### Formation energy, net spin moment per atom and volume per atom of crystals of space group P6_3/mmc

The table below lists the formation energy, net spin moment per atom and volume per atom of 8 crystals of space group P6_3/mmc. All values were calculated with PBE in VASP 6.6.1.

| crystal | formation energy (eV/atom) | net moment per atom (μB) | volume per atom (Å³) |
|---|---|---|---|
| LaCrP3 | −0.646 | 0.275 | 17.68 |
| LaGa3Fe | −0.451 | 0.395 | 19.19 |
| Mg3Al7Co3 | −0.225 | 0.000 | 15.50 |
| Hf9V4Si | −0.103 | 0.000 | 19.35 |
| Zn5Al2Co6 | −0.069 | 0.000 | 13.03 |
| Hf2Ta2Cr3Mo5 | −0.057 | 0.000 | 16.40 |
| Ta3Cr3Ga5 | 0.050 | 0.451 | 16.03 |
| Mg2Cd3Co2 | 0.102 | 0.262 | 18.21 |

LaGa3Fe (19.19 Å³) and Hf9V4Si (19.35 Å³) were nearly matched in volume per atom, but not in net spin moment per atom, where LaGa3Fe had 0.395 μB and Hf9V4Si had 0.000 μB. Sorting the crystals by volume per atom did not bring them into any recognisable order of net spin moment per atom.